The table below lists the volume per atom, effective hole mass and density of 11 crystals of three elements, all calculated with PBE in GPAW.

| crystal | structure | volume per atom (Å³) | hole mass (mₑ) | density (g/cm³) |
|---|---|---|---|---|
| RbPbI3 | cubic perovskite | 52.1 | 0.14 | 4.3 |
| ZnCd3Te4 | P-43m | 34.1 | 0.15 | 5.6 |
| GaAlP2 | P3m1 | 21.1 | 0.31 | 3.1 |
| Mn2BiI | P-6m2 | 26.7 | 0.38 | 6.9 |
| RbLuS2 | R-3m | 26.6 | 0.51 | 5.1 |
| SrReH9 | P6_3/mmc | 9.2 | 0.64 | 4.7 |
| LiGaS2 | R3m | 18.4 | 0.81 | 3.2 |
| SiGeO4 | P2_1/c | 8.9 | 1.34 | 5.1 |
| Ge2SiN4 | P2_1/m | 12.1 | 1.37 | 4.5 |
| GeSn3O8 | Pmmm | 11.8 | 1.60 | 6.5 |
| AgAuF4 | I4/mcm | 15.8 | 3.23 | 6.7 |

AgAuF4 has the largest effective hole mass in the table, 3.23 mₑ, while RbPbI3 has the smallest, 0.14 mₑ. Where the effective hole mass is larger, the volume per atom tends to be smaller. The trend does not hold for AgAuF4 and SrReH9. The effective hole mass of AgAuF4 (3.23 mₑ) exceeds that of SrReH9 (0.64 mₑ), while the volume per atom of AgAuF4 (15.8 Å³) is larger than the 9.2 Å³ of SrReH9.